# Crystals of space group P6/mmm that contain platinum compared by basal-plane Drude plasma energy and lattice parameter c

The table lists the basal-plane Drude plasma energy and lattice parameter c of 6 crystals of space group P6/mmm that contain platinum, all calculated with PBEsol in the unnamed plane-wave code.

```
crystal,basal-plane Drude plasma energy (eV),c (Å)
PtSn,3.401,4.4825
YPt5,4.654,4.4100
CaPt5,4.658,4.3795
LaPt5,4.232,4.3770
LiPt5,5.081,4.3712
SrGa2Pt3,3.141,3.9693
```

The lattice parameter c ranges from 3.9693 Å for SrGa2Pt3 up to 4.4825 Å for PtSn. For these crystals, there is no evident connection between the lattice parameter c and the basal-plane Drude plasma energy. LaPt5 and LiPt5 have nearly the same lattice parameter c, 4.3770 Å and 4.3712 Å, but clearly different basal-plane Drude plasma energies, 4.232 eV and 5.081 eV.